Comparing minimum direct gap, minimum optical phonon frequency and formation energy among crystals that contain selenium

We begin with a table of 8 crystals that contain selenium. It shows the minimum direct gap, minimum optical phonon frequency and formation energy of each crystal, calculated in CP2K 2026.2 with LDA.

```json
[
  {"crystal": "ZnSeO4 (I4_1/a)", "minimum direct gap (eV)": 2.36, "min. optical phonon at Γ (cm⁻¹)": 69, "formation energy (eV/atom)": -0.969},
  {"crystal": "Rb2GaInSe4 (I-42m)", "minimum direct gap (eV)": 1.86, "min. optical phonon at Γ (cm⁻¹)": 64, "formation energy (eV/atom)": -0.927},
  {"crystal": "Zn2CdTe2Se (Cm)", "minimum direct gap (eV)": 0.72, "min. optical phonon at Γ (cm⁻¹)": 44, "formation energy (eV/atom)": -0.463},
  {"crystal": "SiSeS (P2/m)", "minimum direct gap (eV)": 0.71, "min. optical phonon at Γ (cm⁻¹)": 127, "formation energy (eV/atom)": -0.551},
  {"crystal": "Zn4TeSe3 (P3m1)", "minimum direct gap (eV)": 0.45, "min. optical phonon at Γ (cm⁻¹)": 36, "formation energy (eV/atom)": -0.592},
  {"crystal": "GaInSeS (P3m1)", "minimum direct gap (eV)": 0.42, "min. optical phonon at Γ (cm⁻¹)": 20, "formation energy (eV/atom)": -0.578},
  {"crystal": "InTlSe2 (I4/mcm)", "minimum direct gap (eV)": 0.20, "min. optical phonon at Γ (cm⁻¹)": 15, "formation energy (eV/atom)": -0.485},
  {"crystal": "Zn4TeSeS2 (P3m1)", "minimum direct gap (eV)": 0.18, "min. optical phonon at Γ (cm⁻¹)": 38, "formation energy (eV/atom)": -0.688}
]
```

Among these crystals, the minimum direct gap is largest for ZnSeO4 and smallest for Zn4TeSeS2, with values of 2.36 eV and 0.18 eV respectively. The table suggests a connection between minimum direct gap and minimum optical phonon frequency. Crystals with a larger minimum direct gap usually show a higher minimum optical phonon frequency as well. The tendency does not hold for every pair. Compare Rb2GaInSe4 and SiSeS: Rb2GaInSe4 has the larger minimum direct gap (1.86 eV against 0.71 eV), while its minimum optical phonon frequency is lower (64 cm⁻¹ against 127 cm⁻¹).